What follows is a table of band gaps for 9 crystals that contain gallium, computed with CP2K at the LDA level. The crystal structures used here had already been relaxed with PBE before these calculations were run. The mean atomic mass is included for reference and comes from the formula, not from the calculations.

| crystal | band gap (eV) | mean atomic mass (u) |
|---|---|---|
| GaPO4 (P3_121) | 4.15 | 27.45 |
| Al4GaBN6 (Cm) | 3.81 | 22.71 |
| AlGaO3 (R32) | 3.57 | 28.94 |
| GaAl3N4 (P3m1) | 3.20 | 25.84 |
| Al4GaInN6 (Pm) | 2.08 | 31.38 |
| Zn2GaInO5 (P6_3/mmc) | 1.01 | 43.92 |
| Ga3B2SbAs4 (R3m) | 0.00 | 65.22 |
| AlGa4SbN6 (P3m1) | 0.00 | 42.64 |
| Mn6AlGaC2 (Fm-3m) | 0.00 | 45.04 |

Across the table, crystals with a higher mean atomic mass tend to have a smaller band gap, although the trend is not strict. Set against Al4GaBN6, GaPO4 breaks the pattern: with 27.45 u its mean atomic mass is higher than the 22.71 u of Al4GaBN6, but with 4.15 eV its band gap is larger than the 3.81 eV of Al4GaBN6.